The table below gives the elastic constant C13 and maximum zone-centre phonon frequency without LO shift of 13 crystals that contain oxygen, which I calculated with PET-MAD-S 1.6 in UPET.

| crystal | C13 (GPa) | max. phonon at Γ, no LO shift (cm⁻¹) |
|---|---|---|
| MoTe2O9 (P4/mmm) | 7.60 | 929.6 |
| Bi2SO2 (I4/mmm) | 44.37 | 452.6 |
| WPbO4 (I4_1/amd) | 46.05 | 929.4 |
| BaCaW2O8 (I-4) | 51.02 | 937.5 |
| BaMoGeO6 (P312) | 56.64 | 767.7 |
| ZrO2 (P4_2/nmc) | 57.44 | 646.9 |
| Mg4Sb2O9 (P-3c1) | 78.69 | 752.7 |
| ReMoO6 (P4mm) | 101.78 | 900.5 |
| NaBO2 (I-42d) | 109.47 | 987.7 |
| TiWCO (R3m) | 120.37 | 688.0 |
| ZrGeO4 (I4_1/a) | 132.42 | 785.2 |
| NiCu2O3 (P4_2/mmc) | 140.55 | 635.0 |
| HfO2 (P4_2/mnm) | 155.95 | 799.3 |

There is no evident tendency linking maximum zone-centre phonon frequency without LO shift and elastic constant C13 among these entries. The maximum zone-centre phonon frequency without LO shift ranges from 452.6 cm⁻¹ for Bi2SO2 to 987.7 cm⁻¹ for NaBO2.